The minimum direct gap and volume per atom of 13 crystals of space group C2/m that contain selenium are listed below. They were computed with VASP 6.6.1, using PBE. Unlike the other columns, the mean atomic mass comes from the formula alone.

```
crystal	minimum direct gap (eV)	mean atomic mass (u)	volume per atom (Å³)
Ge4Te2SeS	0.29	82.1	24.148
Pb4SeS3	0.48	125.5	27.802
ZnCd5Se6	0.20	91.8	23.824
Pb3TeSe2	0.56	151.2	31.805
Mg6ZnGeSe8	1.35	57.2	20.994
GePb5Se2S4	0.38	116.2	26.876
Ge6Te3Se2S	0.28	84.0	24.400
Mg5Te3Se2	0.90	66.2	24.356
AgPSe2	0.20	74.2	24.392
Pb7SeS6	0.48	123.0	27.512
Na2MgSnSe4	0.34	63.1	24.172
TlBiSeS	0.43	131.1	29.219
TlAg3Se2	0.52	114.3	24.645
```

The mean atomic mass and the volume per atom tend to rise together. Where the mean atomic mass is higher, the volume per atom is mostly larger too. ZnCd5Se6 and Mg5Te3Se2 go against this tendency. The mean atomic mass of ZnCd5Se6 is higher, 91.8 u against 66.2 u. Yet its volume per atom is smaller, 23.824 Å³ against 24.356 Å³.

With PBE, volumes tend to be slightly larger than measured, and densities slightly lower.